Formation energy and volume per atom of crystals of space group R3m

Calculated with rev-vdW-DF2 in CP2K: formation energy and volume per atom of 6 crystals of space group R3m. The mean atomic mass is not a calculated result. It follows from the formula.

```
crystal     formation energy (eV/atom)  volume per atom (Å³)  mean atomic mass (u)
AuCSN                             0.45                  21.1                 63.76
AlIn4As5                         −0.23                  28.3                 86.09
AlIn3Sb3N                         0.02                  28.5                 93.84
Ge7Pb3                            0.20                  29.8                113.00
LiAlTe2                          −0.63                  30.0                 72.28
InGe2SbTe5                       −0.16                  31.5                113.32
```

- Sorting by mean atomic mass brings out a trend. A higher mean atomic mass generally means a larger volume per atom.
- The tendency does not always hold. For AlIn3Sb3N, the mean atomic mass is higher than for LiAlTe2 (93.84 u against 72.28 u), and still its volume per atom is smaller (28.5 Å³ against 30.0 Å³).
- Of all entries, InGe2SbTe5 shows the largest volume per atom (31.5 Å³) and AuCSN the smallest (21.1 Å³).